Below are the distance to the site's neighbours and change in volume per atom of 10 gallium-doped crystals. Each value was computed with PBEsol in Quantum ESPRESSO 7.5.

| crystal | crystal structure | defect | mean distance to neighbours (Å) | change in volume (%) |
|---|---|---|---|---|
| Si2GeSn | R3m | Ga-doped, cell of 28 atoms | 2.3871 | -2.20 |
| ZnCdO2 | R3m | Ga-doped, cell of 28 atoms | 1.8705 | -1.89 |
| In2AsP | Pm | Ga-doped, cell of 24 atoms | 2.4508 | -1.77 |
| Sc3InN4 | C2/m | Ga-doped, cell of 32 atoms | 2.2029 | -1.57 |
| SnSe | rock salt | Ga-doped, cell of 32 atoms | 2.9419 | -1.26 |
| ZnHgSe2 | R3m | Ga-doped, −1% biaxial strain in the (0001) plane, cell of 28 atoms | 2.4366 | -0.37 |
| AlRu | R-3m | Ga-doped, −1.5% biaxial strain in the (111) plane, cell of 32 atoms | 2.5541 | 0.04 |
| Zn3CdO4 | P3m1 | Ga-doped, cell of 32 atoms | 1.8951 | 0.41 |
| Si3Ge3N8 | Pm | Ga-doped, cell of 28 atoms | 1.8756 | 0.84 |
| MgO | rock salt | Ga-doped, cell of 32 atoms | 2.1770 | 2.06 |

The distance to the site's neighbours ranges from 1.8705 Å for Ga-doped ZnCdO2 to 2.9419 Å for Ga-doped SnSe. Sorted by distance to the site's neighbours, the crystals show no systematic order in change in volume per atom.